The following table covers 9 crystals of space group C222 that contain phosphorus and gives their band gap, lattice parameter c and density as calculated with PBE in VASP 6.6.1. The calculations do not produce the mean atomic mass. The formula determines it.

```
crystal,mean atomic mass (u),band gap (eV),c (Å),density (g/cm³)
Al6P5N,28,1.1,5.319,2.451
Al4Ga2SbAs4P,58,1.0,5.786,4.010
Al3In3As4P2,66,0.8,5.885,4.300
Ga6P5N,49,0.8,5.352,4.262
AlGa2In3As4P2,73,0.3,5.908,4.743
Ga3In3As4P2,76,0.0,5.923,4.956
In2SbP,96,0.0,7.892,6.405
In6P5N,71,0.0,5.816,4.861
Ga2In4As4PN,79,0.0,5.811,5.329
```

Crystals with a higher mean atomic mass mostly have a higher density as well. Compare Al4Ga2SbAs4P and Ga6P5N. The mean atomic mass of Al4Ga2SbAs4P is higher, 58 u against 49 u, yet its density of 4.010 g/cm³ is lower than the 4.262 g/cm³ of Ga6P5N. Density is mean atomic mass divided by volume per atom. For Al4Ga2SbAs4P the volume per atom is 24.15 Å³, against 19.07 Å³ for Ga6P5N, and this is enough to make Al4Ga2SbAs4P the less dense crystal although its atoms are heavier.